## Crystals that contain indium: minimum direct gaps

For 11 crystals that contain indium, the minimum direct gaps listed here were obtained from calculations with HSE06, carried out in VASP. Structural relaxation preceded these calculations and was carried out with PBE+D3(BJ). Unlike the other columns, the mean atomic mass requires no calculation, being fixed by the formula.

```
crystal,minimum direct gap (eV),mean atomic mass (u)
InS (C2/m),2.14,73
In3SbSe4S2 (Cm),1.17,85
In4TeSeS2 (P3m1),0.79,91
LiInPCl (R3m),2.29,47
InS (P-6m2),1.59,73
GaInTeSe (P3m1),0.84,98
In2SeS (P-3m1),1.40,85
InBi2SbSe6 (R3m),0.60,113
GaInTeSe (P-6m2),0.95,98
InS (P6_3mc),1.61,73
GaInSe2 (P-3m1),1.22,86
```

The mean atomic mass generally decreases as the minimum direct gap increases. Where the minimum direct gap is larger, the mean atomic mass is for the most part lower. The tendency does not hold for GaInTeSe (P-6m2) and In4TeSeS2. With a minimum direct gap of 0.95 eV, GaInTeSe (P-6m2) lies above In4TeSeS2 at 0.79 eV, yet the mean atomic mass of GaInTeSe (P-6m2) is higher, with 98 u against 91 u. The 7 crystals that contain selenium have a mean minimum direct gap of 1.00 eV, while the remaining crystals have a mean of 1.91 eV. At the upper end of the range in minimum direct gap stands LiInPCl, with 2.29 eV. At the lower end stands InBi2SbSe6, with 0.60 eV. Whether each of these crystals can actually be prepared is not established by such calculations. Some are known only as theoretical structures.